### Computed minimum direct gaps of selected crystals that contain sulfur

The minimum direct gaps given here for 13 crystals that contain sulfur are calculated values (r2SCAN, VASP). Prior to these calculations, the crystal structures were relaxed with PBEsol. Unlike the other columns, the mean atomic mass was derived from the formula.

\begin{tabular}{lrrr}
\hline
crystal & structure & minimum direct gap (eV) & mean atomic mass (u) \\
\hline
Pb4TeSe2S & Pmm2 & 0.40 & 143.3 \\
Pb2SeS & P2/m & 0.52 & 131.4 \\
Cd3Te2S & P3m1 & 0.63 & 104.1 \\
Hf2SeS3 & Imm2 & 0.56 & 88.7 \\
ZnPbS2 & Cm & 1.92 & 84.2 \\
Cd3HgS4 & Cmmm & 0.53 & 83.3 \\
K2HfSb2S6 & P-3 & 2.08 & 63.0 \\
Ge3SnS4 & Pm & 0.17 & 58.1 \\
SnSO & P2\_13 & 0.77 & 55.6 \\
BaCSNCl & P2\_1/m & 4.53 & 46.2 \\
ZrTiS4 & P2\_1/m & 0.76 & 44.6 \\
MgAl2S4 & spinel & 3.03 & 29.5 \\
NaLiAl2S4 & C222\_1 & 4.17 & 26.5 \\
\hline
\end{tabular}

Crystals with a higher mean atomic mass tend to have a smaller minimum direct gap, although not without exception. An exception is Cd3Te2S: its mean atomic mass is higher than that of Ge3SnS4 (104.1 u against 58.1 u), yet its minimum direct gap is larger (0.63 eV against 0.17 eV). The largest minimum direct gap in the table is found for BaCSNCl, with 4.53 eV. The smallest minimum direct gap is that of Ge3SnS4, with 0.17 eV.